Calculated Debye temperature, Young's modulus and minimum optical phonon frequency for crystals of space group P4mm

Each row is one of 10 crystals of space group P4mm. The Debye temperature, Young's modulus and minimum optical phonon frequency come from calculations with SevenNet-l3i5. The program was SevenNet.

| crystal | elastic Debye temperature (K) | Young's modulus (GPa) | min. optical phonon at Γ (cm⁻¹) |
|---|---|---|---|
| Fe2Co3Pt3 | 332.84 | 206.6 | 77.39 |
| MnFeNi9Pt | 410.37 | 206.1 | 84.68 |
| AlCoNiRe | 373.62 | 202.1 | 93.06 |
| MnFeCo3Ni3 | 449.09 | 199.6 | 131.44 |
| Sr2ZrHfO6 | 445.26 | 171.7 | 43.70 |
| TiAlPtW | 302.16 | 167.2 | 107.72 |
| Al3NiPtRu | 298.36 | 110.9 | 60.78 |
| HfTi2Pb3O9 | 244.07 | 66.7 | 20.50 |
| ZnCuSn2O4 | 266.84 | 61.0 | 37.96 |
| InAg9SnSb | 133.32 | 30.3 | 27.63 |

Compare the minimum optical phonon frequency with the Debye temperature. In most cases the crystal whose minimum optical phonon frequency is higher also has the higher Debye temperature. Compare TiAlPtW and Sr2ZrHfO6. TiAlPtW has the higher minimum optical phonon frequency, 107.72 cm⁻¹ against 43.70 cm⁻¹. But its Debye temperature, 302.16 K, is lower than the 445.26 K of Sr2ZrHfO6. Split the table in two. The 3 crystals that contain oxygen have a mean minimum optical phonon frequency of 34.05 cm⁻¹. The others have a mean of 83.24 cm⁻¹.